Here are 8 crystals of space group P4/nmm. We calculated their density, volume per atom and formation energy with SevenNet-l3i5+D3(BJ), using SevenNet. One column doesn't come from the calculations: the mean atomic mass. You get that from the formula.

```
crystal     density (g/cm³)  mean atomic mass (u)  volume per atom (Å³)  formation energy (eV/atom)
RbNaO                  3.02                 41.49                 22.81                       −0.92
RbKO                   3.21                 46.85                 24.27                       −1.03
LaBiS2O                6.36                 85.60                 22.36                       −1.89
BaCdAsF                6.14                 85.92                 23.24                       −1.91
BiOF                   9.26                 81.33                 14.58                       −1.92
BaTiSnPbO6             7.55                 60.71                 13.35                       −2.33
BaLiTeF                5.00                 72.72                 24.14                       −2.38
YIO                    5.49                 77.27                 23.38                       −2.92
```

The density and the volume per atom mostly pull in opposite directions. The crystals with the higher density tend to have the smaller volume per atom. But look at BaLiTeF and RbNaO. BaLiTeF has the higher density, 5.00 g/cm³ against 3.02 g/cm³. Yet its volume per atom is larger: 24.14 Å³ against 22.81 Å³.

Density is mean atomic mass divided by volume per atom. BaLiTeF has the larger volume per atom. But its atoms average 72.72 u, and those of RbNaO average 41.49 u. The heavier atoms more than make up for the extra room. That is why BaLiTeF is denser. Which crystal has the largest volume per atom? That's RbKO, at 24.27 Å³. The smallest belongs to BaTiSnPbO6, at 13.35 Å³.

We cannot tell from these calculations whether each crystal can actually be made. Some exist only on paper.